# Point defects in crystals that contain hafnium: change in volume per atom and distance to the site's neighbours

This table collects calculated change in volume per atom and distance to the site's neighbours for 10 point defects in crystals that contain hafnium. The calculations were carried out in UPET with PET-MAD-S 1.6.

| crystal | crystal structure | defect | change in volume (%) | mean distance to neighbours (Å) |
|---|---|---|---|---|
| HfAl | P4/mmm | 25% Nb | -2.3 | 2.941 |
| Hf2GaSb3 | P-4m2 | 12.5% W | -2.0 | 2.912 |
| ZrHf2TiN4 | Cmmm | 6.25% O | 0.1 | 2.315 |
| HfTi3N4 | Cmmm | 12.5% O | 0.4 | 2.257 |
| Zr7HfN8 | C2/m | 6.25% C | 0.5 | 2.275 |
| Hf2Ti3CN4 | R-3m | Nb-doped, cell of 40 atoms | 0.5 | 2.205 |
| Hf2S | P6_3/mmc | 25% Zr, −0.8% biaxial strain in the (0001) plane | 1.0 | 2.658 |
| Hf3Ti4TaSi8 | Pm | 12.5% Al | 1.5 | 2.647 |
| HfSi2 | Cmcm | 25% Ge | 2.3 | 2.711 |
| HfTi4N5 | R-3m | 5% S | 2.6 | 2.379 |

The distance to the site's neighbours and the change in volume per atom do not appear to be related in any obvious way here. The change in volume per atom ranges from -2.3 % for HfAl with 25% Nb up to 2.6 % for HfTi4N5 with 5% S.